Crystals that contain boron: linear thermal expansion coefficient at 300 K, Young's modulus, Grüneisen parameter and density

Here we turn to 8 crystals that contain boron, whose linear thermal expansion coefficient at 300 K, Young's modulus, Grüneisen parameter and density were calculated with PBEsol. All calculations were made in Quantum ESPRESSO, and the table below sets out the results.

```
crystal  structure  linear thermal expansion at 300 K (×10⁻⁶/K)  Young's modulus (GPa)  Grüneisen parameter at 300 K  density (g/cm³)
AlBAs2         R3m                                            5                 147.16                           0.8              4.3
B3P2N         Imm2                                            3                 436.06                           0.9              3.2
Zr2VB6        R-3m                                            5                 525.38                           1.4              5.9
MgTi3B8     P6/mmm                                            5                 527.69                           1.3              4.1
ZrV2B6        R-3m                                            6                 529.16                           1.5              5.6
Hf2VB6        R-3m                                            5                 548.39                           1.4              9.5
Zr2TiB6       R-3m                                            5                 554.20                           1.3              5.7
Ti2VB6        R-3m                                            5                 594.15                           1.3              4.8
```

- The Grüneisen parameter spans a range from 0.8 for AlBAs2 up to 1.5 for ZrV2B6.
- The Grüneisen parameter tends to follow the density. Crystals whose density is higher mostly show a larger Grüneisen parameter, though not in every case.
- Exceptions exist, and Zr2VB6 and ZrV2B6 provide one. Although Zr2VB6 has the higher density of the two, 5.9 g/cm³ against 5.6 g/cm³, its Grüneisen parameter of 1.4 is smaller than that of ZrV2B6, 1.5.
- Taking the 4 crystals that contain vanadium on their own, we find a mean Grüneisen parameter of 1.4. For the remaining crystals the mean is 1.1.